### Calculated density and maximum zone-centre phonon frequency without LO shift of crystals of space group P4/nmm

Calculations with SevenNet-l3i5 in SevenNet give the density and maximum zone-centre phonon frequency without LO shift of 10 crystals of space group P4/nmm, collected in the table. The column of mean atomic mass is derived from the formula alone.

```
crystal,mean atomic mass (u),density (g/cm³),"max. phonon at Γ, no LO shift (cm⁻¹)"
Pt2Sb,170.6,15.11,175.88
TiBrCl,54.4,3.90,227.80
TiPdGe,75.6,7.65,248.65
KLiTe,57.9,3.16,283.34
IrOsGe,151.7,16.38,296.34
ZrAuSiAs,97.8,9.01,298.25
ZrAgSiAs,75.5,6.97,312.97
AlFe2Co4Si,50.3,7.35,314.24
NaBiTeO,93.9,6.81,397.52
ZrRuN,68.8,7.89,714.70
```

Among these crystals, the maximum zone-centre phonon frequency without LO shift of ZrRuN is highest, at 714.70 cm⁻¹. That of Pt2Sb is lowest, at 175.88 cm⁻¹. The data give no clear link between the maximum zone-centre phonon frequency without LO shift and the mean atomic mass. For the 3 crystals that contain zirconium, the maximum zone-centre phonon frequency without LO shift averages 441.97 cm⁻¹, compared with 277.68 cm⁻¹ for the rest.